### Calculated gap between filled and empty levels and maximum atomic spin moment of point defects in crystals that contain hafnium

Each row of the table is one of 10 point defects in crystals that contain hafnium. The gap between filled and empty levels and maximum atomic spin moment are given for each. The calculations used revPBE and were run in SIESTA 5.4.2. The crystal structures were relaxed beforehand, with PBEsol.

```
crystal,crystal structure,defect,gap between filled and empty levels (eV),max. spin moment of an atom (μB)
Zr3HfO8,Amm2,"Nb-doped, cell of 24 atoms",0.00,0.75
HfO2,P4_2/nmc,"Y-doped, cell of 24 atoms",0.00,0.08
Hf3N2O3,Cmcm,"Nb-doped, cell of 32 atoms",0.00,0.70
Sr2HfTiO6,I4/m,16.7% N,0.00,0.63
ZrHf2TiO8,Pm,"Ta-doped, cell of 24 atoms",0.00,0.52
ZrHfSiGeO8,I-4,"Hf vacancy, cell of 47 atoms",0.02,0.49
ZrHf3O8,Pmm2,"Bi-doped, cell of 24 atoms",0.06,0.17
ZrHfPb2O6,R3m,"H interstitial, cell of 31 atoms",0.25,0.32
ZrHfO4,P-4m2,"Hf vacancy, cell of 23 atoms",0.26,0.66
Hf2SiGeO8,I-4,"Nb-doped, cell of 24 atoms",0.82,0.80
```

Now compare gap between filled and empty levels and maximum atomic spin moment. In this table there is no clear relation between them.